Computed density of states near the Fermi level, work function and mean nearest-neighbour distance across a set of films that contain molybdenum

This table reports the density of states near the Fermi level, work function and mean nearest-neighbour distance of 10 films that contain molybdenum, calculated with r2SCAN using VASP 6.6.1.

<table>
<tr><th>crystal</th><th>crystal structure</th><th>film</th><th>DOS within 0.2 eV of the Fermi level (states/eV per atom)</th><th>work function (eV)</th><th>mean nearest-neighbour distance (Å)</th></tr>
<tr><td>Ta2WMo2(010)</td><td>Fmmm</td><td>6.9 Å</td><td>0.9</td><td>4.823</td><td>2.721</td></tr>
<tr><td>W5Mo(010)</td><td>Cmmm</td><td>6.7 Å</td><td>0.8</td><td>4.905</td><td>2.687</td></tr>
<tr><td>Pd8Mo(110)</td><td>I4/mmm</td><td>11.6 Å</td><td>0.9</td><td>4.811</td><td>2.686</td></tr>
<tr><td>TaMo2(100)</td><td>Fmmm</td><td>4.8 Å</td><td>1.4</td><td>3.949</td><td>2.525</td></tr>
<tr><td>Mo2Si3Ge(010)</td><td>Amm2</td><td>4.6 Å</td><td>0.6</td><td>4.246</td><td>2.515</td></tr>
<tr><td>MoAsP(010)</td><td>Cmc2_1</td><td>22.9 Å</td><td>0.2</td><td>4.839</td><td>2.361</td></tr>
<tr><td>MoP2(010)</td><td>Cmc2_1</td><td>16.7 Å</td><td>0.2</td><td>4.850</td><td>2.265</td></tr>
<tr><td>TaMoCN(11-20)</td><td>P-6m2</td><td>5.8 Å</td><td>0.5</td><td>3.862</td><td>2.045</td></tr>
<tr><td>MoB(001)</td><td>Cmcm</td><td>9.2 Å</td><td>0.6</td><td>4.272</td><td>2.043</td></tr>
<tr><td>LiMoC2(11-20)</td><td>R-3m</td><td>7.7 Å</td><td>0.2</td><td>4.800</td><td>1.945</td></tr>
</table>

At the upper end of the range of mean nearest-neighbour distance lies Ta2WMo2(010) with 2.721 Å, and at the lower end LiMoC2(11-20) with 1.945 Å. In most cases, a higher density of states near the Fermi level goes together with a larger mean nearest-neighbour distance. One deviation concerns MoB(001) and MoAsP(010), where the density of states near the Fermi level is higher for MoB(001) (0.6 states/eV per atom, compared with 0.2 states/eV per atom for MoAsP(010)) but the mean nearest-neighbour distance of MoB(001) (2.043 Å) is smaller than that of MoAsP(010) (2.361 Å).